Calculated Debye temperature, formation energy, minimum optical phonon frequency and Poisson's ratio for crystals that contain tellurium

The table below lists 12 crystals that contain tellurium with their Debye temperature, formation energy, minimum optical phonon frequency and Poisson's ratio. All values were calculated with SevenNet-0 in SevenNet.

| crystal | elastic Debye temperature (K) | formation energy (eV/atom) | min. optical phonon at Γ (cm⁻¹) | Poisson's ratio |
|---|---|---|---|---|
| Mg4Te2SeS (C2/m) | 288 | -1.021 | 55.9 | 0.304 |
| Mg3Zn2CdTe6 (Pm) | 168 | -0.692 | 32.0 | 0.354 |
| NaAlTe2 (P3m1) | 114 | -0.565 | 34.4 | 0.386 |
| LiBiTe2 (R-3m) | 167 | -0.564 | 54.2 | 0.287 |
| MgZnCd3Te5 (R3m) | 152 | -0.563 | 21.4 | 0.360 |
| ZnCd3Te2Se2 (P3m1) | 154 | -0.535 | 23.7 | 0.370 |
| MgHg2Te2S (Imm2) | 133 | -0.462 | 10.3 | 0.378 |
| SnPb2Te2Se (Imm2) | 159 | -0.437 | 35.8 | 0.285 |
| MnPb3Te2Se2 (Pm) | 152 | -0.392 | 20.7 | 0.308 |
| Be7HgTe8 (Pm) | 198 | -0.345 | 27.0 | 0.361 |
| ZnHg2Te2S (Imm2) | 128 | -0.284 | 11.2 | 0.387 |
| Ge4Te3Se (Pm-3m) | 275 | -0.122 | -116.5 | 0.254 |

Looking at the Poisson's ratio column, the values range from 0.254 for Ge4Te3Se up to 0.387 for ZnHg2Te2S. In most cases, the crystal with the higher Debye temperature has the lower Poisson's ratio. An exception: Be7HgTe8 has a Debye temperature of 198 K and SnPb2Te2Se one of 159 K, so the Debye temperature of Be7HgTe8 is higher. Even so, the Poisson's ratio of Be7HgTe8 (0.361) is higher than that of SnPb2Te2Se (0.285). Look for negative entries among the phonon frequencies. Each one marks an imaginary frequency, which means the structure would not stay in this form.